This covers 17 copper vacancies. The defect formation energy and outward shift of the neighbours in the table were all obtained from MACE-MPA-0 calculations in MACE 0.3.16.

```
crystal     crystal structure                                                 defect  defect formation energy (eV)  mean outward shift of neighbours (Å)
LiCu3                  I4/mmm             Cu vacancy (site 2 of 2), cell of 31 atoms                          0.92                                -0.013
Zn2InCuSe4              I-42m                           Cu vacancy, cell of 31 atoms                          0.33                                -0.079
NiCu                     R-3m                           Cu vacancy, cell of 31 atoms                          1.26                                -0.033
AlCu                     R-3m                           Cu vacancy, cell of 31 atoms                          0.57                                -0.005
NiCu3                    Cmmm  Cu vacancy (next to 10 Cu and 2 Ni), cell of 31 atoms                          1.11                                -0.026
KNb2CuO6                  R32                           Cu vacancy, cell of 39 atoms                         -1.20                                 0.301
InCu7O4                  P2/m             Cu vacancy (site 2 of 4), cell of 23 atoms                         -0.28                                 0.008
Al3CuPt                  P3m1                           Cu vacancy, cell of 29 atoms                          0.80                                -0.034
In2CuO4                spinel                           Cu vacancy, cell of 27 atoms                          2.50                                 0.169
Cu3Ge                   P-6m2           Cu vacancy (next to 12 Cu), cell of 35 atoms                          1.26                                -0.022
Ti2AlCu                  Pmmm                           Cu vacancy, cell of 31 atoms                          1.90                                 0.014
CuAg2Mo2                 I4mm                           Cu vacancy, cell of 24 atoms                          1.27                                -0.025
GaCuSe2                 I-42d                           Cu vacancy, cell of 31 atoms                          0.20                                -0.099
Cu3SbTe4                I-42m             Cu vacancy (site 1 of 2), cell of 39 atoms                          0.44                                -0.056
InCu3O2                  R-3m                           Cu vacancy, cell of 23 atoms                         -0.17                                -0.015
Cu2O                    Pn-3m                           Cu vacancy, cell of 47 atoms                         -0.65                                -0.103
SrCuP                P6_3/mmc                           Cu vacancy, cell of 23 atoms                          0.50                                 0.068
```

Comparing the outward shift of the neighbours with the defect formation energy across the table, there is no clear pattern. The 5 crystals that contain oxygen have a mean outward shift of the neighbours of 0.072 Å. The rest come to -0.026 Å. At the top end for outward shift of the neighbours is the Cu vacancy in KNb2CuO6 with 0.301 Å. At the bottom is the Cu vacancy in Cu2O with -0.103 Å.